None of the values in this table are measured. The volume per atom and density of states near the Fermi level of these 19 crystals of space group C222 come from PBE calculations carried out in GPAW. The mean atomic mass in the table is not a calculated result. It follows directly from the chemical formula.

```
crystal	volume per atom (Å³)	DOS within 0.2 eV of the Fermi level (states/eV per atom)	mean atomic mass (u)
TiTa2Si4Ge2	15.1	0.252	74.2
V2Cl	15.1	1.058	45.8
HfNb2O6	23.7	0.602	51.1
Cd3Te2Se	30.0	0.009	111.9
TaW2Si6	14.0	0.255	79.7
Ti2NbSi6	14.4	0.310	39.7
In8CuAu	24.9	0.393	117.9
TiCr2Sn6	21.0	0.652	96.0
TiCr2Ge6	14.9	0.380	65.3
CuAuSn8	25.4	0.444	121.0
Nb2CrSi6	13.9	0.424	45.1
TiCr2Si6	12.7	0.573	35.6
AuPtSn8	25.5	0.415	134.2
Ta2NbGe6	16.4	0.394	99.0
NiAuSn8	24.8	0.420	120.5
Ta2WGe6	16.1	0.303	109.1
ZrTa2Si6	15.3	0.216	69.1
TiCr2Ga6	16.0	0.849	63.4
HfTa2Si6	15.2	0.217	78.8
```

In this table there is no clear relation between mean atomic mass and density of states near the Fermi level. Take V2Cl and Nb2CrSi6. Their mean atomic masses are close, 45.8 u and 45.1 u, while their densities of states near the Fermi level are clearly apart, 1.058 states/eV per atom and 0.424 states/eV per atom.